### Computed minimum optical phonon frequency, volume per atom and band gap of selected crystals that contain germanium

We calculated the minimum optical phonon frequency, volume per atom and band gap of 7 crystals that contain germanium with rSCAN, using GPAW 26.7.0. The results are summarized in the table.

\begin{tabular}{lrrrr}
\hline
crystal & structure & min. optical phonon at Γ (cm⁻¹) & volume per atom (Å³) & band gap (eV) \\
\hline
SiGe & Pmma & 108.5 & 21.40 & 0.6 \\
GeTe & R3m & 109.2 & 27.89 & 0.6 \\
Si3Ge5 & P-43m & 95.9 & 21.74 & 0.6 \\
SiGe & wurtzite & 77.4 & 21.40 & 0.7 \\
HfPdGe & half-Heusler & 170.1 & 18.87 & 0.7 \\
TiPdGe & half-Heusler & 204.5 & 17.22 & 0.8 \\
TiNiGe & half-Heusler & 246.1 & 14.73 & 0.8 \\
\hline
\end{tabular}

Crystals with a higher minimum optical phonon frequency tend to have a smaller volume per atom. For GeTe and SiGe (wurtzite), the relation is reversed. The minimum optical phonon frequency of GeTe is higher (109.2 cm⁻¹ against 77.4 cm⁻¹), but its volume per atom is larger (27.89 Å³ against 21.40 Å³). The minimum optical phonon frequency of SiGe (Pmma), 108.5 cm⁻¹, is close to the 109.2 cm⁻¹ of GeTe. Their values of the volume per atom are well apart, 21.40 Å³ and 27.89 Å³. Among these crystals, TiNiGe has the highest minimum optical phonon frequency (246.1 cm⁻¹) and SiGe (wurtzite) the lowest (77.4 cm⁻¹).